## Crystals of space group Cm, calculated minimum direct gaps

Below are minimum direct gaps for 11 crystals of space group Cm. These are calculated values, obtained with GLLB-SC in GPAW 26.7.0. Before these calculations, all structures had been relaxed with PBEsol. Mean atomic masses are given from the formula and are not calculation results.

| crystal | mean atomic mass (u) | minimum direct gap (eV) |
|---|---|---|
| GaAl3N4 | 25.8 | 5.438 |
| ZnCd5TeSe5 | 95.8 | 1.198 |
| Al2Ga2SbAsP2 | 56.5 | 1.189 |
| SiGeN2O | 28.9 | 5.869 |
| HfTi3O8 | 37.5 | 5.253 |
| SiGeSnN4 | 39.4 | 2.365 |
| Si5GeC6 | 23.8 | 2.735 |
| InAlSb2 | 96.3 | 1.088 |
| ZrTiN2O | 36.6 | 2.848 |
| Si5Ge7 | 54.1 | 1.089 |
| Y2HfTiO7 | 46.9 | 6.921 |

In most cases, the crystal with the larger minimum direct gap has the lower mean atomic mass. Compare Y2HfTiO7 with Si5GeC6. The minimum direct gap is 6.921 eV for Y2HfTiO7 and 2.735 eV for Si5GeC6. The mean atomic mass is 46.9 u for Y2HfTiO7 and 23.8 u for Si5GeC6, so Y2HfTiO7 has the higher mean atomic mass despite its larger minimum direct gap. Y2HfTiO7 and InAlSb2 mark the two ends of the minimum direct gap range. The value is 6.921 eV for Y2HfTiO7 and 1.088 eV for InAlSb2. Of the crystals listed, 4 contain oxygen. Their mean minimum direct gap is 5.223 eV, against 2.157 eV for the others. The minimum direct gap is 1.088 eV for InAlSb2 and 1.089 eV for Si5Ge7, almost equal. The mean atomic mass, however, is 96.3 u and 54.1 u.